The table lists 11 rhodium-doped crystals with their substitution energy, change in volume per atom and distance to the site's neighbours. All values were calculated with PET-OMat-S in UPET 0.3.1.

```json
[
  {"crystal": "LiTaO3", "crystal structure": "R3c", "defect": "Rh-doped, cell of 40 atoms", "substitution energy (eV)": 9.0, "change in volume (%)": -0.755, "mean distance to neighbours (Å)": 1.984},
  {"crystal": "LiNbO3", "crystal structure": "R3c", "defect": "Rh-doped, cell of 40 atoms", "substitution energy (eV)": 7.9, "change in volume (%)": -1.196, "mean distance to neighbours (Å)": 1.988},
  {"crystal": "InN", "crystal structure": "wurtzite", "defect": "Rh-doped, cell of 36 atoms", "substitution energy (eV)": 3.1, "change in volume (%)": -0.683, "mean distance to neighbours (Å)": 2.025},
  {"crystal": "Ni", "crystal structure": "fcc", "defect": "Rh-doped, cell of 27 atoms", "substitution energy (eV)": 0.2, "change in volume (%)": 1.445, "mean distance to neighbours (Å)": 2.512},
  {"crystal": "Al6Co2Ni3Ir", "crystal structure": "I4/mmm", "defect": "Rh-doped, cell of 24 atoms", "substitution energy (eV)": -0.8, "change in volume (%)": 1.110, "mean distance to neighbours (Å)": 2.541},
  {"crystal": "NiSi2", "crystal structure": "fluorite", "defect": "Rh-doped, cell of 48 atoms", "substitution energy (eV)": -0.9, "change in volume (%)": -0.206, "mean distance to neighbours (Å)": 2.544},
  {"crystal": "FeCo", "crystal structure": "R-3m", "defect": "Rh-doped, cell of 32 atoms", "substitution energy (eV)": -0.1, "change in volume (%)": 0.962, "mean distance to neighbours (Å)": 2.555},
  {"crystal": "YNi2", "crystal structure": "cubic Laves", "defect": "Rh-doped, cell of 24 atoms", "substitution energy (eV)": -0.6, "change in volume (%)": 0.994, "mean distance to neighbours (Å)": 2.596},
  {"crystal": "WSi2", "crystal structure": "I4/mmm", "defect": "Rh-doped, cell of 48 atoms", "substitution energy (eV)": 1.7, "change in volume (%)": 0.623, "mean distance to neighbours (Å)": 2.646},
  {"crystal": "Cu3Pt", "crystal structure": "Cu3Au type", "defect": "Rh-doped, cell of 32 atoms", "substitution energy (eV)": 0.6, "change in volume (%)": 0.667, "mean distance to neighbours (Å)": 2.654},
  {"crystal": "SrTiO3", "crystal structure": "I4/mcm", "defect": "Rh-doped, cell of 40 atoms", "substitution energy (eV)": 8.7, "change in volume (%)": -1.108, "mean distance to neighbours (Å)": 2.772}
]
```

At the top of the range in change in volume per atom is Rh-doped Ni, with 1.445 %. At the bottom is Rh-doped LiNbO3, with -1.196 %. Crystals with a larger change in volume per atom mostly have a lower substitution energy. Rh-doped Ni and Rh-doped NiSi2 go against this. Rh-doped Ni has a larger change in volume per atom (1.445 % against -0.206 %), yet its substitution energy is higher (0.2 eV against -0.9 eV). The mean change in volume per atom is -1.020 % for the 3 crystals that contain oxygen, and 0.614 % for the others.

The defects are neutral. Their energies are for atoms exchanged with the pure elements.